## Calculated density and elastic constant C12 of elemental crystals

We calculated the density and elastic constant C12 of 9 elemental crystals with GFN1-xTB, using tblite, and the results are listed below.

\begin{tabular}{lrr}
\hline
crystal & density (g/cm³) & C12 (GPa) \\
\hline
W (bcc) & 17.9 & 212.6 \\
Pd (P6\_3/mmc) & 11.1 & 172.2 \\
Ir (fcc) & 20.9 & 142.0 \\
Rh (fcc) & 12.0 & 140.9 \\
Ti (fcc) & 4.3 & 119.5 \\
Ag (bcc) & 9.4 & 115.1 \\
Ag (fcc) & 9.5 & 103.4 \\
Sn (diamond) & 5.7 & 51.0 \\
Sn (P6\_3/mmc) & 5.7 & 46.8 \\
\hline
\end{tabular}

On the whole, a higher density goes with a higher elastic constant C12 in this table. Expect some exceptions. Not every pair follows this. For Ag (fcc) the density is 9.5 g/cm³ and the elastic constant C12 is 103.4 GPa. For Ti they are 4.3 g/cm³ and 119.5 GPa. So the higher density here comes with the lower elastic constant C12. The highest density in the table belongs to Ir (20.9 g/cm³). The lowest density belongs to Ti (4.3 g/cm³).